I calculated the basal-plane lattice thermal conductivity at 300 K and mean nearest-neighbour distance of 9 crystals of space group P3m1 with PBEsol, using VASP, and collected the results in the table below. Unlike the other columns, the mean atomic mass needs no calculation beyond the formula.

```
crystal     mean atomic mass (u)  basal-plane lattice thermal conductivity at 300 K (W/(m K))  mean nearest-neighbour distance (Å)
AlGa2InSb4                  96.0                                                           13                                2.678
Cd3Se2S                     87.9                                                            6                                2.586
Cd3HgS4                     83.3                                                            4                                2.530
Zn4Te2SeS                   78.5                                                            8                                2.465
Al2In2AsP3                  56.4                                                           32                                2.450
AlBAs2                      46.9                                                           51                                2.183
AlBP2                       24.9                                                           59                                2.080
B2PN                        16.7                                                           52                                1.689
AlBN2                       16.5                                                           27                                1.641
```

The basal-plane lattice thermal conductivity at 300 K and the mean nearest-neighbour distance tend to run against each other: where the basal-plane lattice thermal conductivity at 300 K is higher, the mean nearest-neighbour distance is mostly smaller. Compare AlGa2InSb4 with Cd3HgS4. With 13 W/(m K) against 4 W/(m K), AlGa2InSb4 has a higher basal-plane lattice thermal conductivity at 300 K, yet its mean nearest-neighbour distance of 2.678 Å is larger than the 2.530 Å of Cd3HgS4. Of all the crystals here, AlBP2 has the highest basal-plane lattice thermal conductivity at 300 K (59 W/(m K)) and Cd3HgS4 the lowest basal-plane lattice thermal conductivity at 300 K (4 W/(m K)). These results do not establish that all of the crystals can be produced. Some of them have so far only been described on paper.